### Computed density and mean nearest-neighbour distance for a set of crystals that contain oxygen

The table below collects the calculated density and mean nearest-neighbour distance of 19 crystals that contain oxygen, obtained with PET-MAD-S 1.6 in UPET 0.3.1. As for the mean atomic mass, it follows from the formula and involves no calculation.

```
crystal              structure  density (g/cm³)  mean atomic mass (u)  mean nearest-neighbour distance (Å)
Nb3SnPb2O9              P4/mmm             7.99                 63.72                                2.188
SrTaO3        cubic perovskite             8.06                 63.31                                2.180
WO3                     P6/mmm             6.46                 57.96                                1.899
PbSO3                   P2_1/m             6.46                 57.45                                1.745
ZrWN2O2                     Pc             8.33                 55.85                                1.954
SrTiSnPbO6                 R3m             7.24                 55.74                                2.112
Ta3VO10                   Amm2             5.50                 53.84                                1.818
CuPdO2                    R-3m             7.63                 50.49                                1.954
HfTiO4                   F-43m             2.99                 48.39                                1.826
YCuO2                     R-3m             5.01                 46.11                                1.927
SrCaWMoO8                  I-4             5.36                 44.62                                1.903
MgZn2WO6                  I4/m             6.69                 43.49                                1.954
NbNO                    P2_1/c             6.32                 40.97                                2.021
ZrTiO4                    Pmmm             4.81                 33.85                                2.007
BaV2Cu3H2O10              C2/m             4.68                 32.88                                1.627
K2O                     rutile             2.05                 31.40                                2.647
Mg2As2O7                  C2/m             3.97                 28.22                                1.748
Na2NbNO6                   R32             2.92                 24.89                                1.667
Li6WO6                     R-3             4.23                 24.73                                1.906
```

- Crystals with a higher density mostly have a higher mean atomic mass as well.
- For MgZn2WO6, the density of 6.69 g/cm³ exceeds the 5.50 g/cm³ of Ta3VO10, yet its mean atomic mass is lower, 43.49 u against 53.84 u, contrary to the trend.
- The lower density of Ta3VO10 compared with MgZn2WO6 comes from its larger volume per atom, 16.26 Å³ against 10.79 Å³, which more than offsets its heavier atoms.
- For the 3 crystals that contain lead, the density averages 7.23 g/cm³, whereas the other crystals average 5.31 g/cm³.
- At the top of the range in density stands ZrWN2O2 with 8.33 g/cm³, while K2O, with 2.05 g/cm³, sits at the bottom.